With GLLB-SC in GPAW, the band gaps were calculated for 11 crystals of space group Cm, and the table collects the results. All structures used here had previously been relaxed with r2SCAN. Only the mean atomic mass is taken directly from the formula.

```
crystal,mean atomic mass (u),band gap (eV)
Ca4IBr7,70.55,7.29
Zr2SiGeO8,34.26,6.15
BaSrHfTiO6,54.73,4.78
Zn2SeS,60.45,2.85
ZnCd3S4,66.36,2.51
Zn6Se5S,68.27,2.45
GaAlAs2,61.64,1.61
Zn3HgTe4,113.39,1.08
Ge3PbTe4,116.94,1.07
GeSnTe2,111.63,0.79
Ge2SnSe3,83.48,0.62
```

At the extremes of band gap stand Ca4IBr7 with 7.29 eV and Ge2SnSe3 with 0.62 eV. As a tendency, crystals whose mean atomic mass is higher have a smaller band gap. A counterexample is Ca4IBr7, whose mean atomic mass of 70.55 u is higher than the 60.45 u of Zn2SeS, while its band gap, 7.29 eV, is larger than the 2.85 eV found for Zn2SeS. Zn3HgTe4 and Ge2SnSe3 form another exception. Although the mean atomic mass of Zn3HgTe4 is higher (113.39 u against 83.48 u), its band gap is larger (1.08 eV against 0.62 eV). The 3 crystals that contain tellurium have a mean band gap of 0.98 eV, the others one of 3.53 eV.